Using EAM as implemented in LAMMPS, we computed the minimum optical phonon frequency, elastic constant C44 and volume per atom of 20 crystals with the Heusler structure. The table below summarizes these values. The mean atomic mass listed here is fixed by the formula and is therefore not an outcome of the calculations.

```
crystal  mean atomic mass (u)  min. optical phonon at Γ (cm⁻¹)  C44 (GPa)  volume per atom (Å³)
TiTaMo2                 105.2                           151.04     100.63                  16.5
Al2NiPt                  76.9                           127.95      45.32                  13.8
TiTaCu2                  89.0                           171.29      92.63                  14.5
TiCu2Ag                  70.7                           159.93      69.38                  14.9
FeCoNi2                  58.0                           214.97     109.31                  11.3
TaWMo2                  139.2                           160.34     115.45                  16.3
AgAuPd2                 129.4                           112.66      70.94                  16.0
Fe2CoNi                  57.3                           214.01     116.23                  11.5
ZrAlCu2                  61.3                           156.64      45.05                  15.2
CoCuAg2                  84.6                           144.99      67.60                  14.5
AlNi2W                   82.1                           182.80      78.03                  13.7
FePd2Pt                 115.9                           150.15      72.23                  13.7
CuAgPd2                  96.1                           138.56      65.97                  14.9
FeNi2Pt                  92.1                           189.45     114.03                  11.5
CuAgAu2                 141.3                            91.59      48.51                  15.8
CuAgPt2                 140.4                           105.89      53.36                  14.4
Ta2CoMo                 129.2                           122.49      85.79                  15.8
FeCoPd2                  81.9                           163.51      89.89                  13.1
Al2CoPt                  77.0                           129.03      45.00                  13.7
TaFe2W                  119.1                           156.35     111.19                  13.7
```

The elastic constant C44 ranges from 45.00 GPa for Al2CoPt up to 116.23 GPa for Fe2CoNi. In general, the minimum optical phonon frequency is higher where the elastic constant C44 is higher, although the trend is not strict. An exception is Ta2CoMo: its elastic constant C44 is higher than that of ZrAlCu2 (85.79 GPa against 45.05 GPa), yet its minimum optical phonon frequency is lower (122.49 cm⁻¹ against 156.64 cm⁻¹). Another case that runs against the trend involves TaFe2W and AlNi2W. Although the elastic constant C44 of TaFe2W is higher (111.19 GPa versus 78.03 GPa), its minimum optical phonon frequency (156.35 cm⁻¹) is lower than that of AlNi2W (182.80 cm⁻¹).